# Computed effective hole mass and minimum optical phonon frequency for crystals of four elements

For 14 crystals of four elements, the following table gives the effective hole mass and minimum optical phonon frequency as calculated with r2SCAN in the unnamed code.

```
crystal               hole mass (mₑ)  min. optical phonon at Γ (cm⁻¹)
NbInPb2O6 (Amm2)               0.733                             47.8
Al2GaB2As5 (Imm2)              0.250                             72.6
Ba2TiPbO6 (P4/mmm)             1.324                           -310.2
Y2ScInN4 (R-3m)                0.443                             95.0
ZnCdHgSe3 (Imm2)               0.146                             23.9
Ba2TaBiO6 (Fm-3m)              0.359                           -127.2
AlGaIn2N4 (Cm)                 0.344                             94.8
Ca4BiAsO (I4mm)                0.305                             76.3
Al3In2As3P2 (R3m)              0.271                             42.2
LuGa2InO6 (P-3m1)              2.513                             80.5
AlGaIn4P6 (P3m1)               0.256                             38.1
AlGa4As2P3 (R3m)               0.208                             50.6
Cu2GePbS4 (I-4)                0.831                             39.6
La2Si3N4O3 (P-42_1m)           1.382                             76.4
```

Of all the crystals in the table, LuGa2InO6 has the largest effective hole mass at 2.513 mₑ, while ZnCdHgSe3 has the smallest effective hole mass at 0.146 mₑ. The effective hole mass does not follow the minimum optical phonon frequency in any obvious way across this set of crystals. Ca4BiAsO and La2Si3N4O3 are almost twins in minimum optical phonon frequency (76.3 cm⁻¹ and 76.4 cm⁻¹) but not in effective hole mass, where they reach 0.305 mₑ and 1.382 mₑ. A quick reminder about the phonon frequencies listed here: a negative entry marks an imaginary frequency, and that tells us the structure is not stable in this form.